Results for oxygen vacancies in crystals that contain oxygen: gap between filled and empty levels, outward shift of the neighbours and defect formation energy

For each of 10 oxygen vacancies in crystals that contain oxygen, the workflow calculated the gap between filled and empty levels, outward shift of the neighbours and defect formation energy with PBE, using the unnamed plane-wave code. The results are collected in the following table.

| crystal | crystal structure | defect | gap between filled and empty levels (eV) | mean outward shift of neighbours (Å) | defect formation energy (eV) |
|---|---|---|---|---|---|
| CsInWMoO8 | P3m1 | O vacancy (site 4 of 4), cell of 35 atoms | 2.47 | −0.491 | 4.1 |
| ZnSn2O3 | – | O vacancy (next to 1 Sn and 3 Zn), sheet, cell of 35 atoms | 1.83 | −0.047 | 3.2 |
| LaAgO2 | P6_3/mmc | O vacancy, cell of 31 atoms | 1.66 | −0.395 | 4.2 |
| TaCuO3 | Cmcm | O vacancy (3-fold site), cell of 29 atoms | 1.62 | −0.744 | 3.9 |
| MgZn5O6 | P3m1 | O vacancy (site 1 of 6), cell of 35 atoms | 1.13 | −0.205 | 3.7 |
| MgZn4O5 | R3m | O vacancy (site 1 of 5), cell of 29 atoms | 0.75 | −0.113 | 4.2 |
| ZrO2 | P2_1/c | O vacancy (3-fold site), cell of 23 atoms | 0.65 | 0.000 | 6.1 |
| SrMn2O4 | I4_1/a | O vacancy (site 2 of 2), cell of 27 atoms | 0.56 | −0.050 | 3.7 |
| BaTi2PbO6 | Imm2 | O vacancy (site 3 of 3), cell of 29 atoms | 0.32 | 0.088 | 5.1 |
| HfTiPb2O6 | I4mm | O vacancy (next to 1 Ti), cell of 29 atoms | 0.09 | 0.392 | 5.0 |

Looking at the outward shift of the neighbours column, the O vacancy in HfTiPb2O6 stands at the top with 0.392 Å, whereas the O vacancy in TaCuO3, at −0.744 Å, has the smallest outward shift of the neighbours of the table. For most pairs of crystals in the table, the one whose gap between filled and empty levels is larger has the smaller outward shift of the neighbours. Not every pair fits the tendency. The gap between filled and empty levels of the O vacancy in ZnSn2O3 (1.83 eV) is larger than that of the O vacancy in MgZn5O6 (1.13 eV), but the outward shift of the neighbours of the O vacancy in ZnSn2O3, −0.047 Å, is larger than the −0.205 Å found for the O vacancy in MgZn5O6. The defect energies are for neutral defects, where atoms are exchanged with the pure elements.